### Calculated elastic constant C12, shear modulus and effective hole mass of crystals that contain arsenic

This section reports the elastic constant C12, shear modulus and effective hole mass of 14 crystals that contain arsenic. The values were calculated with Quantum ESPRESSO, using PBEsol.

| crystal | structure | C12 (GPa) | shear modulus (GPa) | hole mass (mₑ) |
|---|---|---|---|---|
| Sr3AsBr3 | Pm-3m | 9 | 20.20 | 0.34 |
| NaLi2As | Heusler | 22 | 26.76 | 0.27 |
| Al2InSbAs2 | I-4m2 | 26 | 31.36 | 0.13 |
| Al4SbAs3 | P3m1 | 45 | 34.95 | 0.26 |
| Al3In2As3P2 | R3m | 46 | 35.72 | 0.21 |
| Al2InAs2P | I-4m2 | 32 | 35.97 | 0.20 |
| Ca4SbAsO | I4mm | 29 | 37.35 | 0.29 |
| Al7As6P | R3m | 48 | 40.51 | 0.26 |
| Al4As3P | P-4m2 | 31 | 41.27 | 0.26 |
| Al3As2P | P3m1 | 49 | 41.65 | 0.27 |
| Al2AsP | I-42d | 60 | 42.73 | 0.29 |
| ScPdAs | half-Heusler | 103 | 43.72 | 0.21 |
| Al4AsP3 | P-4m2 | 35 | 44.36 | 0.31 |
| Al3BAs2P2 | P3m1 | 52 | 47.81 | 0.29 |

The lowest elastic constant C12 was calculated for Sr3AsBr3, 9 GPa, whereas ScPdAs reaches the highest elastic constant C12 in the set, 103 GPa. In general, the shear modulus is higher where the elastic constant C12 is higher. A counterexample is Al3In2As3P2, whose elastic constant C12 (46 GPa) is higher than that of Al4As3P (31 GPa) but whose shear modulus (35.72 GPa) is lower than the value for Al4As3P (41.27 GPa). Similarly, the results for Al4SbAs3 and Ca4SbAsO do not fit the tendency. With 45 GPa and 29 GPa, respectively, the elastic constant C12 is higher for Al4SbAs3, but the shear modulus of Al4SbAs3, 34.95 GPa, is lower than that of Ca4SbAsO, 37.35 GPa.